This table shows the distance to the site's neighbours and substitution energy of 9 point defects in crystals that contain selenium. None of the values is measured: all were calculated in the unnamed plane-wave code with PBEsol.

```
crystal     crystal structure                             defect  mean distance to neighbours (Å)  substitution energy (eV)
Pb3SeS2                I4/mmm         Cl-doped, cell of 30 atoms                           3.0821                     -0.30
Nb4VSe8              P6_3/mmc          I-doped, cell of 26 atoms                           2.7513                      0.47
ScSiSe3                     –  Ge-doped, sheet, cell of 40 atoms                           2.3585                      0.49
InAg2BSe4                 I-4         Ga-doped, cell of 32 atoms                           2.4475                     -0.16
MgCdSeS                  Pmm2          P-doped, cell of 32 atoms                           2.5128                      2.83
MgSe                 wurtzite         Na-doped, cell of 36 atoms                           2.7886                      2.28
Cu3PSe4                Pmn2_1         Pb-doped, cell of 32 atoms                           2.9212                      0.68
Ni2SeS                  P-6m2          P-doped, cell of 36 atoms                           2.3128                     -0.11
In5AgSe4S4              P-42m         Al-doped, cell of 28 atoms                           2.3586                     -0.93
```

If we compare the substitution energy with the distance to the site's neighbours, no clear pattern appears in this set of crystals. The substitution energy ranges from -0.93 eV for Al-doped In5AgSe4S4 to 2.83 eV for P-doped MgCdSeS.

All defects here carry no charge. Their energies are given for atoms exchanged with the pure elements.